Calculated Young's modulus and density for a set of crystals of four elements

For each of 9 crystals of four elements, we calculated the Young's modulus and density with PBE, using the unnamed code.

| crystal | structure | Young's modulus (GPa) | density (g/cm³) |
|---|---|---|---|
| LaAgBiSb | P4/nmm | 77.1 | 8.59 |
| Al2GaSb2As | P3m1 | 78.7 | 4.40 |
| AlIn7As2P6 | C2 | 79.5 | 4.59 |
| MgSi2SnO7 | C2 | 175.3 | 4.04 |
| NiPtSiGe | Pmc2_1 | 179.6 | 10.16 |
| Ba2ZrTiO6 | Amm2 | 193.0 | 5.89 |
| Na3WMo2O6 | C2/m | 224.5 | 6.99 |
| Ba3ZrRu2O9 | P-3m1 | 229.4 | 6.86 |
| Y2ScAlN4 | I4/mmm | 305.9 | 4.98 |

Set against the Young's modulus, the density of these crystals shows no evident trend.